# On the mean nearest-neighbour distance, density and formation energy of crystals of space group Pnma

This section turns to 12 crystals of space group Pnma, whose mean nearest-neighbour distance, density and formation energy were computed with MACE-MPA-0+D3(BJ) as implemented in MACE and are listed in the table that follows. Whereas the other quantities were calculated, the mean atomic mass is obtained directly from the formula of each crystal.

```json
[
  {"crystal": "ZrPtSi", "mean atomic mass (u)": 105, "mean nearest-neighbour distance (Å)": 2.566, "density (g/cm³)": 10.8, "formation energy (eV/atom)": -1.24},
  {"crystal": "LuTa3O9", "mean atomic mass (u)": 66, "mean nearest-neighbour distance (Å)": 1.998, "density (g/cm³)": 9.6, "formation energy (eV/atom)": -3.23},
  {"crystal": "Gd2Se2O", "mean atomic mass (u)": 98, "mean nearest-neighbour distance (Å)": 2.498, "density (g/cm³)": 7.4, "formation energy (eV/atom)": -2.61},
  {"crystal": "TiNiGe", "mean atomic mass (u)": 60, "mean nearest-neighbour distance (Å)": 2.429, "density (g/cm³)": 7.3, "formation energy (eV/atom)": -0.74},
  {"crystal": "NaTaO3", "mean atomic mass (u)": 50, "mean nearest-neighbour distance (Å)": 2.071, "density (g/cm³)": 7.1, "formation energy (eV/atom)": -2.87},
  {"crystal": "BaH2", "mean atomic mass (u)": 46, "mean nearest-neighbour distance (Å)": 2.637, "density (g/cm³)": 4.4, "formation energy (eV/atom)": -0.63},
  {"crystal": "CaTiO3", "mean atomic mass (u)": 27, "mean nearest-neighbour distance (Å)": 2.037, "density (g/cm³)": 4.0, "formation energy (eV/atom)": -3.39},
  {"crystal": "ScHO2", "mean atomic mass (u)": 19, "mean nearest-neighbour distance (Å)": 1.437, "density (g/cm³)": 3.3, "formation energy (eV/atom)": -2.84},
  {"crystal": "Al2SiO5", "mean atomic mass (u)": 20, "mean nearest-neighbour distance (Å)": 1.687, "density (g/cm³)": 3.2, "formation energy (eV/atom)": -3.16},
  {"crystal": "LiMgN", "mean atomic mass (u)": 15, "mean nearest-neighbour distance (Å)": 2.085, "density (g/cm³)": 2.5, "formation energy (eV/atom)": -0.83},
  {"crystal": "Li3NO4", "mean atomic mass (u)": 12, "mean nearest-neighbour distance (Å)": 1.593, "density (g/cm³)": 2.2, "formation energy (eV/atom)": -1.36},
  {"crystal": "Na2S", "mean atomic mass (u)": 26, "mean nearest-neighbour distance (Å)": 2.743, "density (g/cm³)": 2.1, "formation energy (eV/atom)": -1.17}
]
```

The highest density in the table is found for ZrPtSi, namely 10.8 g/cm³, and the lowest for Na2S, namely 2.1 g/cm³. There is a general tendency for the mean atomic mass to increase along with the density: a higher density usually goes together with a higher mean atomic mass. The comparison between ScHO2 and Na2S does not fit this picture. The density of ScHO2 is 3.3 g/cm³, higher than the 2.1 g/cm³ of Na2S, but the mean atomic mass of ScHO2 is lower, at 19 u compared with 26 u. Although the atoms of Na2S are heavier, it is the less dense of the two, because they take up more room, with a volume per atom of 20.4 Å³ against 9.8 Å³ for ScHO2. Gd2Se2O and TiNiGe share almost the same density (7.4 g/cm³ as against 7.3 g/cm³), and yet the mean atomic mass of Gd2Se2O, 98 u, stands clearly apart from the 60 u of TiNiGe.